Here we look at 7 point defects in crystals that contain gallium. For each one the table gives maximum shift of a host atom, defect formation energy and outward shift of the neighbours, calculated with PET-OMAD-S using UPET 0.3.1.

```
crystal     crystal structure                                                                             defect  max. shift of a host atom (Å)  defect formation energy (eV)  mean outward shift of neighbours (Å)
Ga3Sb2As                 Imm2                        As-on-Ga antisite (next to 2 As and 2 Sb), cell of 30 atoms                           0.16                         1.373                                 0.094
GaP                      R-3m      Ga-on-P antisite, +0.75% biaxial strain in the (0001) plane, cell of 28 atoms                           0.07                         0.930                                 0.065
Al2GaSb3                 P3m1                                  Ga-on-Al antisite (site 2 of 2), cell of 24 atoms                           0.02                        −0.002                                −0.010
GaInAs2                 P-4m2                                                Ga-on-As antisite, cell of 32 atoms                           0.23                         1.659                                −0.040
Ga3InSb4                P-43m                                                Ga-on-Sb antisite, cell of 32 atoms                           0.26                         1.174                                −0.188
Ga3AlAs4                P-4m2  Ga vacancy (site 2 of 2), +1% biaxial strain in the (001) plane, cell of 31 atoms                           0.23                         3.180                                −0.216
AlGa2Sb2As               Imm2                                        Ga vacancy (next to 4 Sb), cell of 29 atoms                           0.45                         1.948                                −0.420
```

The Ga vacancy in Ga3AlAs4 has the highest defect formation energy in the table, 3.180 eV. At the other end, the Ga-on-Al antisite in Al2GaSb3 has the lowest defect formation energy, −0.002 eV. Sorting the rows by maximum shift of a host atom reveals a pattern. Crystals whose maximum shift of a host atom is larger tend to have a defect formation energy that is higher, though not in every case.

Not every pair fits. Compare the Ga-on-Sb antisite in Ga3InSb4 (maximum shift of a host atom 0.26 Å, defect formation energy 1.174 eV) with the Ga-on-As antisite in GaInAs2 (maximum shift of a host atom 0.23 Å, defect formation energy 1.659 eV). The maximum shift of a host atom is larger for the Ga-on-Sb antisite in Ga3InSb4, and yet the defect formation energy is lower. For the defect formation energy, a mean of 2.040 eV holds for the 4 crystals that contain arsenic, and a mean of 0.701 eV for the others.